The table lists transverse speed of sound and band gap for 16 crystals with the half-Heusler structure, calculated with LDA in GPAW 26.7.0.

```
crystal  transverse speed of sound (km/s)  band gap (eV)
YCdPb                                 1.0          0.000
AlGaAu                                1.8          0.000
MgAgSn                                2.0          0.000
HfPdPb                                2.1          0.317
MgZnSn                                2.2          0.000
YPtSb                                 2.4          0.502
HfPdGe                                2.4          0.646
HfAlAu                                2.4          0.661
HfPtSi                                2.4          1.342
ZrPtGe                                2.5          1.264
HfPdSi                                2.6          0.759
TiAlAu                                2.7          0.766
MgNiAs                                2.8          0.000
TaFeSb                                2.9          0.852
HfNiSi                                3.2          0.759
ZrCoP                                 3.7          1.321
```

Of all entries, ZrCoP reaches the highest transverse speed of sound, 3.7 km/s, while YCdPb has the lowest transverse speed of sound, 1.0 km/s. In this table, a higher transverse speed of sound usually comes with a larger band gap. Not every pair fits. Although the transverse speed of sound of MgNiAs is higher than that of HfAlAu (2.8 km/s, 2.4 km/s), its band gap, 0.000 eV, is smaller than the 0.661 eV of HfAlAu. Likewise, HfNiSi has a higher transverse speed of sound than HfPtSi (3.2 km/s vs. 2.4 km/s), while its band gap is smaller (0.759 eV vs. 1.342 eV). Going down the group in HfNiSi 3.2 km/s, HfPdSi 2.6 km/s, HfPtSi 2.4 km/s, each substitution decreases the transverse speed of sound.